## Table of density and band gap: crystals of space group P6_3/mmc that contain oxygen

We calculated the density and band gap of 11 crystals of space group P6_3/mmc that contain oxygen with PBE, using Quantum ESPRESSO. The results are collected in the table. Mind that the mean atomic mass is not calculated here. It is fixed by the chemical formula.

```
crystal   density (g/cm³)  mean atomic mass (u)  band gap (eV)
SiO2                  1.9                  20.0          5.371
LuAlO3                7.4                  50.0          3.762
LaAlO3                5.1                  42.8          3.325
NaLiO                 2.3                  15.3          2.835
GeO2                  2.7                  34.9          2.568
BaSnO3                5.9                  60.8          2.504
SnO2                  2.8                  50.2          1.405
BaMnO3                5.7                  48.1          0.318
GaAuO2                9.9                  74.7          0.000
In2Cu2O5              6.2                  48.5          0.000
YTiO3                 4.7                  37.0          0.000
```

The density ranges from 1.9 g/cm³ for SiO2 to 9.9 g/cm³ for GaAuO2. There is a tendency for the mean atomic mass to be higher when the density is higher.

The tendency does not hold for BaMnO3 and SnO2. With 5.7 g/cm³ against 2.8 g/cm³, BaMnO3 has the higher density, but with 48.1 u against 50.2 u, its mean atomic mass is lower. Why is SnO2 less dense than BaMnO3 when its atoms are heavier? Density is the mean atomic mass divided by the volume per atom, and the volume per atom of SnO2 is 29.5 Å³, compared with 14.1 Å³ for BaMnO3. The larger volume more than makes up for the greater mass.